This table covers 7 crystals of the CsCl type and gives degree of spin polarisation near the Fermi level, Fermi velocity, net spin moment per atom and formation energy for each. The values come from revTPSS calculations run in VASP.

| crystal | degree of spin polarisation (%) | mean Fermi velocity (×10⁵ m/s) | net moment per atom (μB) | formation energy (eV/atom) |
|---|---|---|---|---|
| CoPt | 86 | 2.97 | 1.178 | 0.10 |
| FePd | 82 | 3.03 | 1.712 | 0.07 |
| FePt | 79 | 3.37 | 1.714 | -0.05 |
| FeNi | 79 | 2.75 | 1.759 | 0.09 |
| TiCo | 65 | 3.95 | 0.448 | -0.41 |
| FeCo | 54 | 3.91 | 2.284 | -0.09 |
| RuMo | 23 | 3.73 | 0.356 | 0.35 |

Fermi velocity and degree of spin polarisation near the Fermi level run in opposite directions, as a rule. A higher Fermi velocity mostly comes with a lower degree of spin polarisation near the Fermi level. TiCo breaks the tendency. With 3.95 ×10⁵ m/s, its Fermi velocity is higher than the 3.73 ×10⁵ m/s of RuMo. Its degree of spin polarisation near the Fermi level of 65 % is higher than the 23 % of RuMo.